The table lists formation energy and lattice parameter a for 12 crystals of the Cu3Au type that contain gold, calculated with PET-OMAD-S in UPET 0.3.1.

```
crystal  formation energy (eV/atom)  a (Å)
AuHg3                          0.07  4.335
InAu3                         -0.10  4.156
AgAu3                         -0.04  4.069
MgAu3                         -0.40  4.065
GaAu3                         -0.06  4.058
AlAu3                         -0.21  4.036
Au3Pd                         -0.08  4.022
Ti3Au                         -0.28  4.017
ZnAu3                         -0.15  4.011
AuPd3                         -0.05  3.925
Zn3Au                         -0.16  3.873
V3Au                           0.03  3.818
```

Of the crystals listed, AuHg3 has the largest lattice parameter a and V3Au the smallest. The data show no clear dependence of lattice parameter a on formation energy. Down one group, with the other element fixed, the lattice parameter a increases step by step: AlAu3 4.036 Å, GaAu3 4.058 Å, InAu3 4.156 Å.